## Calculated maximum instantaneous d-shell moment and maximum lasting d-shell moment of crystals that contain titanium

Here are the maximum instantaneous d-shell moment and maximum lasting d-shell moment I calculated for 12 crystals that contain titanium, using PBEsol+DMFT as implemented in w2dynamics. The crystal structures themselves had been relaxed beforehand with r2SCAN. DMFT describes the paramagnet at 600 K.

<table>
<tr><th>crystal</th><th>structure</th><th>max. instantaneous moment of a d shell (μB)</th><th>max. lasting moment of a d shell (μB)</th></tr>
<tr><td>TiCr2Ga5</td><td>I4/mmm</td><td>3.478</td><td>3.1</td></tr>
<tr><td>Sr4TiRuO8</td><td>Cmmm</td><td>2.023</td><td>1.7</td></tr>
<tr><td>TiNbCo4</td><td>P4_122</td><td>1.768</td><td>0.3</td></tr>
<tr><td>Ti2In5</td><td>P4/mbm</td><td>1.704</td><td>0.4</td></tr>
<tr><td>TiAl2</td><td>Cmcm</td><td>1.666</td><td>0.2</td></tr>
<tr><td>TiCo2</td><td>cubic Laves</td><td>1.633</td><td>0.2</td></tr>
<tr><td>TiTaSi3Ge</td><td>C2</td><td>1.625</td><td>0.1</td></tr>
<tr><td>Hf2TiN</td><td>Cmmm</td><td>1.588</td><td>0.2</td></tr>
<tr><td>Ti2N</td><td>I4_1/amd</td><td>1.557</td><td>0.1</td></tr>
<tr><td>TiSe2</td><td>rutile</td><td>1.498</td><td>0.0</td></tr>
<tr><td>TiS2</td><td>P4_2/mnm</td><td>1.462</td><td>0.0</td></tr>
<tr><td>HfTiGe2O8</td><td>I-4</td><td>1.149</td><td>0.0</td></tr>
</table>

The maximum instantaneous d-shell moment and the maximum lasting d-shell moment broadly go together here, so that a larger maximum instantaneous d-shell moment usually comes with a larger maximum lasting d-shell moment. Not every pair fits, though. TiNbCo4 has a maximum instantaneous d-shell moment of 1.768 μB and Ti2In5 one of 1.704 μB, so TiNbCo4 is the one with the larger maximum instantaneous d-shell moment, and still its maximum lasting d-shell moment of 0.3 μB is smaller than the 0.4 μB of Ti2In5. The maximum instantaneous d-shell moment ranges from 1.149 μB for HfTiGe2O8 up to 3.478 μB for TiCr2Ga5.